**Ionisation energy and electron affinity for a set of films that contain tin**

For 7 films that contain tin, the ionisation energy and electron affinity were computed with LDA, using SIESTA 5.4.2. The results are given in the table. Structural relaxation was done beforehand with PBE.

```
crystal         crystal structure             film  ionisation energy (eV)  electron affinity (eV)
Rb2SnF6(10-10)              P-3m1           10.7 Å                     7.5                   2.502
Si3Sn(11-20)                 P3m1  4.1 Å, H-capped                     5.6                   2.974
GeSn(010)                  P2_1/m  4.4 Å, H-capped                     5.0                   3.552
SnPbSeS(11-20)                R3m           10.7 Å                     4.6                   4.014
SiGeSn2(11-20)               P3m1  4.3 Å, H-capped                     5.4                   3.185
Si2Ge2SnC(010)                 Cm            7.4 Å                     4.7                   4.450
Si5Sn(11-20)                 P3m1  8.0 Å, H-capped                     4.8                   3.634
```

- The ionisation energy and the electron affinity tend to move in opposite directions here: a higher ionisation energy usually comes with a smaller electron affinity.
- Si2Ge2SnC(010) and SnPbSeS(11-20) go against this trend. Si2Ge2SnC(010) has the higher ionisation energy of the two (4.7 eV against 4.6 eV), yet its electron affinity (4.450 eV) is larger than that of SnPbSeS(11-20) (4.014 eV).
- Of all the crystals listed, Rb2SnF6(10-10) has the highest ionisation energy, at 7.5 eV. The lowest value belongs to SnPbSeS(11-20), at 4.6 eV.